Computed elastic constant C33, transverse speed of sound and Poisson's ratio for crystals that contain silicon

This table covers 17 crystals that contain silicon. It shows the elastic constant C33, transverse speed of sound and Poisson's ratio of each. The values were computed with PET-OMat-S, using UPET.

```
crystal              C33 (GPa)  transverse speed of sound (km/s)  Poisson's ratio
Ru2SiGe (P4/mmm)         418.5                               3.2            0.313
HfSiC2 (R3m)             343.0                               2.8            0.347
ZrPtRuSi2 (I-4m2)        331.7                               3.0            0.302
HfFePdSi2 (I-4m2)        318.9                               2.9            0.310
PdMoSi2 (P4/mmm)         314.3                               2.1            0.409
VWSi (P-62m)             312.8                               3.0            0.309
NbSiC2 (P-4m2)           301.2                               3.0            0.390
Mn4GaCo2Si (P-4m2)       271.5                               3.6            0.264
V2NiPtSi2 (R3m)          263.1                               2.7            0.340
VCoNiSi3 (R3m)           258.9                               3.6            0.312
CoNi2Mo2Si4 (P3m1)       240.3                               2.9            0.361
Ti3Nb3SiGe2 (P-62m)      220.7                               3.6            0.275
SiGe (P-6m2)             167.5                               3.7            0.213
YAl2SiGe (P-3m1)         114.9                               3.2            0.262
Si5Ge5Pb2 (P3m1)         105.5                               2.5            0.263
SrSi2 (CdI2 type)         83.0                               3.4            0.210
SrLi2Si2 (I4/mmm)         59.2                               3.5            0.161
```

Of all crystals here, Ru2SiGe has the highest elastic constant C33. Its value is 418.5 GPa. The lowest elastic constant C33 is that of SrLi2Si2, at 59.2 GPa. Crystals with a higher elastic constant C33 mostly have a higher Poisson's ratio as well. This is a tendency, not a strict rule. ZrPtRuSi2 and CoNi2Mo2Si4 go against this tendency. ZrPtRuSi2 has the higher elastic constant C33, 331.7 GPa against 240.3 GPa. Yet its Poisson's ratio is lower, 0.302 against 0.361. A similar elastic constant C33 does not mean a similar Poisson's ratio. PdMoSi2 and VWSi show this. Their elastic constants C33 are 314.3 GPa and 312.8 GPa, their Poisson's ratios 0.409 and 0.309.